Each row is one of 6 sheets that contain iodine, with its calculated electron affinity, ionisation energy and band gap. The method was LDA, and the program was CP2K 2026.2. PBE+D3(BJ) was used for the relaxation that preceded these calculations.

| crystal | form | electron affinity (eV) | ionisation energy (eV) | band gap (eV) |
|---|---|---|---|---|
| CaMg2I6 | 2 layers | 3.3 | 6.8 | 3.5 |
| NaGeI3 | single layer | 3.5 | 6.2 | 2.8 |
| PbI2 | single layer | 4.1 | 6.6 | 2.4 |
| MgCdI4 | 2 layers | 4.3 | 6.5 | 2.2 |
| CrI3 | single layer | 4.8 | 5.9 | 1.1 |
| NiI2 | single layer | 5.1 | 5.3 | 0.1 |

The band gap of CaMg2I6 is the largest here, at 3.5 eV. That of NiI2 is the smallest, at 0.1 eV. The order by electron affinity is the order by band gap turned around, with no exception.